**Volumes per atom of crystals that contain vanadium: calculated values**

This exercise uses calculated data for 13 crystals that contain vanadium. The table gives volumes per atom, obtained with r2SCAN in VASP 6.6.1. The mean atomic mass is not a calculated result. It follows directly from the chemical formula.

```
crystal          structure  mean atomic mass (u)  volume per atom (Å³)
VN               rock salt                 32.47                   8.7
VO2                 rutile                 27.65                   9.8
VPtO2                 R-3m                 69.51                  10.7
SrVO3     cubic perovskite                 37.31                  11.7
CaVAgO4               Pnma                 37.56                  13.8
BiVO4             I4_1/amd                 53.99                  14.3
VGe3                 Pm-3n                 67.21                  15.8
V2I                 P6/mmm                 76.26                  17.6
ZrVOs3    cubic perovskite                142.57                  17.7
VAu            zinc blende                123.96                  24.0
VI               CsCl type                 88.92                  24.6
CsVS3     cubic perovskite                 56.01                  33.3
Cs2KVTe6             Fm-3m                112.15                  41.7
```

- Next we compare the volume per atom with the mean atomic mass. Crystals with a larger volume per atom mostly have a higher mean atomic mass as well.
- BiVO4 and VPtO2 run against this tendency. Although BiVO4 has the larger volume per atom (14.3 Å³, compared with 10.7 Å³ for VPtO2), its mean atomic mass of 53.99 u is lower than the 69.51 u of VPtO2.
- Compare V2I and ZrVOs3. Their volumes per atom are nearly equal, 17.6 Å³ and 17.7 Å³. Their mean atomic masses differ clearly, 76.26 u against 142.57 u.
- Consider only the 5 crystals that contain oxygen. Their mean volume per atom comes to 12.1 Å³. The remaining crystals give a mean of 22.9 Å³.